The following 10 crystals of three elements are listed with their band gap, volume per atom and density, as calculated in SIESTA 5.4.2 with PBEsol+D3(BJ). Unlike the other values, the mean atomic mass is not computed. It is derived from the formula.

```
crystal           mean atomic mass (u)  band gap (eV)  volume per atom (Å³)  density (g/cm³)
MgZnO2 (Pmc2_1)                  30.42           2.08                 11.73             4.31
MgSnO2 (P2_1/m)                  43.75           1.53                 15.31             4.74
Sr3MgO4 (Pm-3m)                  43.90           2.15                 15.17             4.80
AlGa3P4 (P-43m)                  45.01           1.49                 19.97             3.74
Na2MgSe2 (P-4m2)                 45.65           2.44                 26.58             2.85
Zn7Se3S4 (R3m)                   58.77           1.68                 19.93             4.90
GaIn3P4 (P-43m)                  67.26           0.98                 23.78             4.70
MgCd5Te6 (Pm)                   112.66           1.11                 33.39             5.60
In6Sb5As (P3m1)                 114.39           0.00                 32.97             5.76
Hg2SeS (P3m1)                   128.05           0.00                 26.68             7.97
```

Crystals with a higher mean atomic mass mostly have a larger volume per atom as well. The tendency does not hold for Hg2SeS and MgCd5Te6. Although the mean atomic mass of Hg2SeS (128.05 u) is higher than that of MgCd5Te6 (112.66 u), its volume per atom (26.68 Å³) is smaller than that of MgCd5Te6 (33.39 Å³). The volume per atom of MgCd5Te6, 33.39 Å³, is the largest in the table. That of MgZnO2, 11.73 Å³, is the smallest. Mean volume per atom: 14.07 Å³ for the 3 crystals that contain oxygen, 26.19 Å³ for the rest.